The formation energy and mean nearest-neighbour distance of 9 crystals of space group P-3m1 have been calculated with WC, using SIESTA. The results are collected in the following table. It should be kept in mind that the mean atomic mass is given by the formula alone.

```
crystal,mean atomic mass (u),formation energy (eV/atom),mean nearest-neighbour distance (Å)
Sr3HfNb2O9,51,-3.2244,2.1847
KBa2Nb3O9,49,-2.9776,2.1907
Hf3TiNb2N6,71,-1.9254,2.2049
Ta2NbC3,82,-0.7173,2.2195
Zr6CN5,52,-2.0099,2.2869
YSc2N3,37,-2.2184,2.2905
Ge3Te2S,84,-0.1688,2.8561
AuSn2Bi,161,-0.0231,2.9490
Sn3Te2S,107,-0.3837,3.0390
```

The mean nearest-neighbour distance ranges from 2.1847 Å for Sr3HfNb2O9 to 3.0390 Å for Sn3Te2S. A tendency is seen for the formation energy to rise with the mean nearest-neighbour distance: a larger mean nearest-neighbour distance mostly goes with a higher formation energy. This tendency is not followed by YSc2N3 and Hf3TiNb2N6. Although YSc2N3 has the larger mean nearest-neighbour distance (2.2905 Å, compared with 2.2049 Å for Hf3TiNb2N6), its formation energy of -2.2184 eV/atom is lower than the -1.9254 eV/atom of Hf3TiNb2N6.